**Table of effective hole mass and minimum direct gap for crystals that contain sulfur**

We calculate the effective hole mass and minimum direct gap of 14 crystals that contain sulfur. We use PBE and run the calculations in CP2K 2026.2. The table below shows the results. The column of mean atomic mass needs no calculation. The formula determines it.

| crystal | mean atomic mass (u) | hole mass (mₑ) | minimum direct gap (eV) |
|---|---|---|---|
| Zn3Hg2SeS4 (Imm2) | 80.5 | 0.161 | 0.4 |
| Ge3SnSe2S2 (Imm2) | 69.8 | 0.140 | 0.4 |
| Cu2Ag2SO (Cmm2) | 65.1 | 0.395 | 0.6 |
| Cd4HgS5 (I-4m2) | 81.1 | 0.226 | 0.6 |
| ZnCdSeS (Cm) | 72.2 | 0.289 | 1.0 |
| Zn5SnSe3S3 (P3m1) | 64.9 | 0.482 | 1.0 |
| AsPS4 (I-4) | 39.0 | 0.683 | 1.2 |
| Mg3Zn2S5 (Immm) | 36.4 | 0.723 | 1.3 |
| Cd3PbSe2S2 (Pm) | 95.8 | 0.883 | 1.3 |
| Rb2Pd3S4 (Fddd) | 68.7 | 3.779 | 1.3 |
| GaBSO2 (Ima2) | 28.9 | 3.428 | 1.7 |
| Li2ScBiS4 (C2/m) | 49.5 | 0.687 | 1.8 |
| AgBS2 (I-42d) | 45.7 | 0.834 | 2.4 |
| Lu2SO2 (P-3m1) | 82.8 | 0.929 | 3.3 |

The effective hole mass of Rb2Pd3S4 is 3.779 mₑ. This is the largest value here. The smallest value belongs to Ge3SnSe2S2, at 0.140 mₑ. As a rule, a larger minimum direct gap comes with a larger effective hole mass. The rule is a tendency, not a law. An exception is AgBS2 against Rb2Pd3S4. Its minimum direct gap is larger (2.4 eV against 1.3 eV), yet its effective hole mass is smaller (0.834 mₑ against 3.779 mₑ).